Calculation record: band gap and lattice parameter c of crystals of space group Pc that contain nitrogen

For 11 crystals of space group Pc that contain nitrogen, the band gap and lattice parameter c were calculated with PBE, using VASP 6.6.1, and are listed below.

```
crystal	band gap (eV)	c (Å)
Ga3AlN4	2.3	6.097
Mg2SiSnN4	2.1	5.587
YGa3N4	1.7	6.283
Cd2SiGeN4	1.2	5.549
ZrWN2O2	1.1	5.287
TaNbN2	0.5	5.552
Nb2AsN	0.0	5.890
AlGaSbN	0.0	5.730
ReMoN2O2	0.0	5.230
AlGa2InAs2N2	0.0	6.331
AlGaPN	0.0	6.086
```

For Mg2SiSnN4 and TaNbN2, the lattice parameter c nearly coincides (5.587 Å, 5.552 Å), while the band gap separates them (2.1 eV, 0.5 eV). The table shows no clear relation between the lattice parameter c and the band gap. With PBE, calculated band gaps tend to fall short of measured ones.